Computed values of the minimum direct gap and effective electron mass are given for 10 single layers. We used r2SCAN+D4 within VASP 6.6.1. We used structures relaxed previously with PBE+D3(BJ).

| crystal | minimum direct gap (eV) | electron mass (mₑ) |
|---|---|---|
| Bi3SbTe6 | 1.34 | 0.1 |
| Sb4Te3Se3 | 1.02 | 0.2 |
| InSbSe3 | 1.50 | 0.2 |
| GaSe | 2.62 | 0.2 |
| GaIn3Se4 | 2.13 | 0.2 |
| InSe | 2.17 | 0.2 |
| In6TeSe4S | 1.96 | 0.2 |
| Ga2In4Se5S | 2.14 | 0.2 |
| MgAl2S4 | 2.96 | 0.3 |
| LiIO4 | 3.47 | 1.1 |

At 3.47 eV, LiIO4 shows the largest minimum direct gap of the set. Sb4Te3Se3 shows the smallest, with 1.02 eV. Crystals with a larger effective electron mass tend to have a larger minimum direct gap. The trend is not strict.

An exception appears for Sb4Te3Se3 and Bi3SbTe6. Their effective electron masses are 0.2 mₑ and 0.1 mₑ, so the effective electron mass of Sb4Te3Se3 is larger. Their minimum direct gaps are 1.02 eV and 1.34 eV, so the minimum direct gap of Sb4Te3Se3 is smaller. We separate the 3 crystals that contain antimony from the rest. Their mean minimum direct gap is 1.29 eV, against 2.49 eV for the others.